Results for crystals of space group C222 that contain silicon: Debye temperature, formation energy and Poisson's ratio

Calculated values of Debye temperature, formation energy and Poisson's ratio are reported here for 20 crystals of space group C222 that contain silicon. All calculations used PET-OMat-S as implemented in UPET 0.3.1.

| crystal | elastic Debye temperature (K) | formation energy (eV/atom) | Poisson's ratio |
|---|---|---|---|
| ZrTaV2Si8 | 592 | -0.43 | 0.219 |
| ZrHfTi2Si8 | 546 | -0.50 | 0.215 |
| ZrTaNb2Si8 | 577 | -0.52 | 0.205 |
| ZrTi2TaSi8 | 576 | -0.51 | 0.208 |
| WMo2Si6 | 584 | -0.39 | 0.233 |
| NbW2Si6 | 550 | -0.36 | 0.228 |
| Hf3VSi8 | 479 | -0.44 | 0.225 |
| Zr3TiSi4Ge4 | 474 | -0.51 | 0.217 |
| W2MoSi6 | 535 | -0.33 | 0.244 |
| ZrTiNb2Si8 | 634 | -0.54 | 0.197 |
| Si11Ge | 470 | 0.32 | 0.311 |
| Hf3TaSi8 | 457 | -0.47 | 0.222 |
| Zr3TaSi8 | 530 | -0.52 | 0.205 |
| NbMo2Si6 | 655 | -0.48 | 0.213 |
| ZrTaW2Si8 | 511 | -0.36 | 0.229 |
| Hf3NbSi8 | 480 | -0.49 | 0.217 |
| ZrHf2TaSi8 | 473 | -0.48 | 0.218 |
| Hf2TiSi6 | 458 | -0.45 | 0.245 |
| HfTa2Si6 | 484 | -0.45 | 0.221 |
| Ta2NbSi6 | 546 | -0.49 | 0.209 |

Formation energy and Poisson's ratio tend to move together here. Crystals with a higher formation energy mostly show a higher Poisson's ratio. Compared with Hf2TiSi6, NbW2Si6 has a higher formation energy (-0.36 eV/atom against -0.45 eV/atom) but a lower Poisson's ratio (0.228 against 0.245), contrary to the tendency. A second exception is Ta2NbSi6 against Zr3TiSi4Ge4: the formation energy of Ta2NbSi6 is higher (-0.49 eV/atom against -0.51 eV/atom), yet its Poisson's ratio is lower (0.209 against 0.217). Replacing one element by the next member of its group does not shift the formation energy consistently: Hf3VSi8 -0.44 eV/atom, Hf3NbSi8 -0.49 eV/atom, Hf3TaSi8 -0.47 eV/atom. Of all entries, Si11Ge shows the highest formation energy (0.32 eV/atom) and ZrTiNb2Si8 the lowest (-0.54 eV/atom). Calculations of this type leave open whether these crystals can all be made. Some of them have so far existed only on paper.